**Computed formation energy and band gap of crystals of space group Ibam**

Here are 10 crystals of space group Ibam with their formation energy and band gap, calculated with PBE using GPAW 26.7.0. The average atomic mass column needs no calculation beyond the formula itself.

```json
[
  {"crystal": "MgSiO3", "formation energy (eV/atom)": -2.72, "mean atomic mass (u)": 20, "band gap (eV)": 4.38},
  {"crystal": "Ba2I2O", "formation energy (eV/atom)": -2.28, "mean atomic mass (u)": 109, "band gap (eV)": 3.09},
  {"crystal": "ZnSiO3", "formation energy (eV/atom)": -2.17, "mean atomic mass (u)": 28, "band gap (eV)": 3.42},
  {"crystal": "ZnGeO3", "formation energy (eV/atom)": -1.51, "mean atomic mass (u)": 37, "band gap (eV)": 2.35},
  {"crystal": "Na2ZnO2", "formation energy (eV/atom)": -1.34, "mean atomic mass (u)": 29, "band gap (eV)": 1.42},
  {"crystal": "ZnSnO3", "formation energy (eV/atom)": -1.33, "mean atomic mass (u)": 46, "band gap (eV)": 1.44},
  {"crystal": "LiGaSe2", "formation energy (eV/atom)": -0.84, "mean atomic mass (u)": 59, "band gap (eV)": 2.04},
  {"crystal": "Cs2CoS2", "formation energy (eV/atom)": -0.78, "mean atomic mass (u)": 78, "band gap (eV)": 0.00},
  {"crystal": "Sr2HgP2", "formation energy (eV/atom)": -0.77, "mean atomic mass (u)": 88, "band gap (eV)": 0.52},
  {"crystal": "Mg7SiN6", "formation energy (eV/atom)": -0.77, "mean atomic mass (u)": 20, "band gap (eV)": 1.59}
]
```

In terms of band gap, the range runs from 0.00 eV for Cs2CoS2 up to 4.38 eV for MgSiO3. On the whole, the band gap falls as the formation energy rises in this table. LiGaSe2 and Na2ZnO2 go the other way. The formation energy is −0.84 eV/atom for LiGaSe2 and −1.34 eV/atom for Na2ZnO2, so higher for LiGaSe2, but the band gap of LiGaSe2 is larger, 2.04 eV against 1.42 eV.